Results for crystals that contain zinc: formation energy, volume per atom and density

The following values are calculated, not measured: formation energy, volume per atom and density for 9 crystals that contain zinc, obtained with PBE in VASP 6.6.1. Note that the mean atomic mass column comes from the chemical formula, not from the calculations.

| crystal | structure | formation energy (eV/atom) | volume per atom (Å³) | mean atomic mass (u) | density (g/cm³) |
|---|---|---|---|---|---|
| Zn3Al2GaTl3O12 | Cm | -1.5484 | 12.41 | 53.6 | 7.17 |
| KMg3ZnAsO3 | Amm2 | -1.5258 | 17.77 | 33.4 | 3.12 |
| ZnCdSn2O4 | Pm | -1.1560 | 16.86 | 59.9 | 5.90 |
| Zn3Cd2SeS4 | R3m | -0.6906 | 23.17 | 62.8 | 4.50 |
| ZrZnP | P-62m | -0.6213 | 16.26 | 62.5 | 6.38 |
| Zn5FeTe6 | P3m1 | -0.3234 | 29.33 | 95.7 | 5.42 |
| Zn6AlSn | R-3m | 0.1112 | 18.09 | 67.2 | 6.17 |
| ZnGaHgBi2 | P2/m | 0.1562 | 28.99 | 150.7 | 8.64 |
| Zn4GaAuOs2 | R-3m | 0.2502 | 14.69 | 113.6 | 12.84 |

Zn3Al2GaTl3O12 shows the lowest formation energy (-1.5484 eV/atom), and Zn4GaAuOs2 the highest (0.2502 eV/atom). There is a general tendency for the mean atomic mass to be higher in crystals whose formation energy is higher, with some departures. One departure from the trend: KMg3ZnAsO3 has a higher formation energy than Zn3Al2GaTl3O12 (-1.5258 eV/atom versus -1.5484 eV/atom), while its mean atomic mass is lower (33.4 u versus 53.6 u).